Notes on point defects in crystals that contain gold: maximum gap near the Fermi level, change in volume per atom and distance to the site's neighbours

The table lists 7 point defects in crystals that contain gold with their maximum gap near the Fermi level, change in volume per atom and distance to the site's neighbours. All values were calculated with r2SCAN in VASP 6.6.1.

```
crystal     crystal structure                      defect  max. gap near the Fermi level (eV)  change in volume (%)  mean distance to neighbours (Å)
NbAu3Te4                P-43m  Pb-doped, cell of 32 atoms                                 0.8                   6.4                           3.0537
AuPS4                     I-4  Cd-doped, cell of 24 atoms                                 1.4                   2.9                           2.5612
Y3Au3Sb4                I-43d                    16.7% Hg                                 0.6                   1.6                           2.9966
CsAu                CsCl type  Zn-doped, cell of 32 atoms                                 1.3                   1.0                           3.8482
Cs2AgAuCl6             I4/mmm  Se-doped, cell of 30 atoms                                 1.2                   0.9                           2.4454
LiAuF6                    R-3  Ni-doped, cell of 32 atoms                                 1.7                  −2.8                           1.7697
Ca2AuN                   Cmcm                    12.5% Ti                                 0.3                  −3.1                           1.8653
```

The change in volume per atom spans a range from −3.1 % for Ca2AuN with 12.5% Ti to 6.4 % for Pb-doped NbAu3Te4. Crystals with a larger change in volume per atom tend to have a larger distance to the site's neighbours as well. The rule is not strict. Compare Cd-doped AuPS4 and Zn-doped CsAu. The change in volume per atom of Cd-doped AuPS4 is larger, at 2.9 % against 1.0 %. Yet its distance to the site's neighbours is smaller: 2.5612 Å against 3.8482 Å.